Table of crystals that contain cadmium with their computed band gap, density of states near the Fermi level and mean nearest-neighbour distance

Let's start with the table. It holds the band gap, density of states near the Fermi level and mean nearest-neighbour distance of 10 crystals that contain cadmium, all computed with LDA in CP2K.

```
crystal   structure  band gap (eV)  DOS within 0.2 eV of the Fermi level (states/eV per atom)  mean nearest-neighbour distance (Å)
CdGeP2          R3m            0.0                                                      0.258                                 2.34
AlCd      CsCl type            0.0                                                      0.416                                 2.93
YCd       CsCl type            0.0                                                      1.184                                 3.16
CdHgTeSe     P4/mmm            0.0                                                      0.373                                 2.90
Cd2SeS         Amm2            0.0                                                      0.086                                 2.65
MgCdAg2     Heusler            0.0                                                      0.252                                 2.83
CdTe2C          R3m            0.0                                                      0.445                                 2.36
CdSnP2          R3m            0.0                                                      0.143                                 2.48
YCdAg2      Heusler            0.0                                                      0.653                                 2.94
HgCdTe2      P4/mmm            0.0                                                      0.469                                 2.99
```

Roughly speaking, the crystals that have the higher density of states near the Fermi level are also the ones with the larger mean nearest-neighbour distance, though there are exceptions. Not every pair fits. For CdGeP2 the density of states near the Fermi level is 0.258 states/eV per atom and for Cd2SeS it is 0.086 states/eV per atom, so CdGeP2 is ahead there. Its mean nearest-neighbour distance, however, is smaller: 2.34 Å for CdGeP2, 2.65 Å for Cd2SeS. The same thing happens with CdTe2C and MgCdAg2. CdTe2C has a higher density of states near the Fermi level than MgCdAg2 (0.445 states/eV per atom versus 0.252 states/eV per atom), and still its mean nearest-neighbour distance is smaller, 2.36 Å compared with 2.83 Å. The mean nearest-neighbour distance spans from 2.34 Å for CdGeP2 up to 3.16 Å for YCd.